### Crystals that contain bismuth and their effective electron mass, minimum direct gap, density and volume per atom

The effective electron mass, minimum direct gap, density and volume per atom in this table came from r2SCAN+D3(BJ) calculations run in VASP, one for each of the 10 crystals that contain bismuth.

```
crystal	electron mass (mₑ)	minimum direct gap (eV)	density (g/cm³)	volume per atom (Å³)
Bi2Te2Se (R-3m)	0.11	0.5	7.584	32.9
Bi2Te3 (R-3m)	0.12	0.7	7.612	34.9
Bi5SbTe9 (Cm)	0.13	0.6	7.407	34.6
KBiO2 (R-3m)	0.36	2.1	6.784	17.1
BiTeI (P6_3mc)	0.36	1.5	6.641	38.6
LiBiSCl2 (Cmcm)	0.42	2.8	4.910	21.6
BiSBr (Pnma)	0.42	2.4	6.469	27.5
Bi2S2ICl (Pmn2_1)	0.43	2.3	6.287	28.4
BiBr3 (C2/m)	0.67	3.1	5.219	35.7
Hg3Bi2S2Cl8 (C2/m)	1.43	3.5	5.681	26.6
```

The highest density in the table belonged to Bi2Te3 (7.612 g/cm³), and the lowest density belonged to LiBiSCl2 (4.910 g/cm³). When we lined up density against minimum direct gap, the crystals with a higher density mostly had a smaller minimum direct gap, though not in every case. Hg3Bi2S2Cl8 and LiBiSCl2 were among the cases that broke the trend. With 5.681 g/cm³, Hg3Bi2S2Cl8 had a density that was higher than the 4.910 g/cm³ of LiBiSCl2, and still its minimum direct gap of 3.5 eV was larger than the 2.8 eV of LiBiSCl2.

The calculations said nothing about whether all of these crystals can be made. A few of them exist only on paper.